This table holds calculated net spin moments per atom for 10 crystals that contain oxygen. The method was LDA, run in GPAW 26.7.0. Before these calculations, the structures had been relaxed with PBEsol. The mean atomic mass comes from the formula alone. No calculation is needed for it.

| crystal | structure | net moment per atom (μB) | mean atomic mass (u) |
|---|---|---|---|
| CdFeO2 | P4/mmm | 0.749 | 50 |
| ZnCoSiO4 | Imma | 0.000 | 31 |
| BaCoO3 | P6_3/mmc | 0.196 | 49 |
| Nb3VO8 | C222 | 0.003 | 38 |
| Ba2NbVO6 | P4/mmm | 0.000 | 51 |
| MnFePb2O6 | P4/mmm | 0.599 | 62 |
| Mn3O4 | I4_1/amd | 1.789 | 33 |
| TaVO4 | P-42_1m | 0.330 | 49 |
| Hf3VO8 | C222 | 0.083 | 60 |
| SrMnSeO6 | P312 | 0.333 | 35 |

Sorting by the mean atomic mass does not sort the net spin moment per atom in any clear way.

Calculations of this kind do not show whether all these crystals can be made. Some exist only on paper.